I used VASP with PBEsol to calculate the refractive index and band gap of 15 crystals of two elements. The table collects the results.

| crystal | structure | long-wavelength refractive index | band gap (eV) |
|---|---|---|---|
| KS | P-62m | 1.80 | 1.4 |
| MgTe | P4_2/mnm | 2.31 | 2.3 |
| SiC | wurtzite | 2.68 | 2.1 |
| BaS | zinc blende | 1.94 | 2.7 |
| BeO | wurtzite | 1.77 | 7.5 |
| BaI2 | Pnma | 2.15 | 3.2 |
| NaN3 | C2/m | 1.54 | 3.9 |
| CaF2 | Pnnm | 1.46 | 6.8 |
| KBr | zinc blende | 1.44 | 4.3 |
| NaBr | zinc blende | 1.53 | 4.2 |
| ZnF2 | P6_222 | 1.34 | 4.1 |
| SiO2 | R32 | 1.46 | 5.6 |
| CsH | CsCl type | 1.99 | 2.5 |
| Ta2O5 | Cmmm | 2.34 | 2.1 |
| RbBr | zinc blende | 1.43 | 4.2 |

No crystal here has a refractive index above that of SiC (2.68) or below that of ZnF2 (1.34). In most pairs of crystals, the one with the larger band gap has the lower refractive index. One deviation concerns BeO and ZnF2: with 7.5 eV against 4.1 eV, BeO has the larger band gap, yet its refractive index, 1.77, is higher than the 1.34 of ZnF2. The tendency likewise fails for MgTe and KS. With 2.3 eV, MgTe has the larger band gap of the two (KS: 1.4 eV), and still its refractive index of 2.31 is higher than the 1.80 of KS. A mean refractive index of 1.47 is found for the 3 crystals that contain bromine, against 1.90 for the remaining ones.